The table below lists the net spin moment per atom, surface energy and work function of 6 films with (110) faces, all of which were calculated with LDA in SIESTA 5.4.2.

```
crystal	crystal structure	film	net moment per atom (μB)	surface energy (J/m²)	work function (eV)
FeNi(110)	P4/mmm	5.2 Å	1.684	3.373	4.6
Fe2PdPt(110)	Pmmm	4.3 Å	1.676	2.364	5.2
MnCoNi2(110)	Pmmm	3.9 Å	1.426	2.946	5.1
MnNiSb(110)	half-Heusler	6.2 Å	1.307	1.745	4.5
MnGa(110)	P4/mmm	7.5 Å	1.182	1.982	4.5
MnNi2Sb(110)	Heusler	8.3 Å	0.982	1.451	4.5
```

In most cases, the crystals whose net spin moment per atom is larger are also those whose work function is larger. This tendency does not hold everywhere. FeNi(110) has a larger net spin moment per atom than Fe2PdPt(110) (1.684 μB against 1.676 μB), yet its work function of 4.6 eV is smaller than the 5.2 eV of Fe2PdPt(110).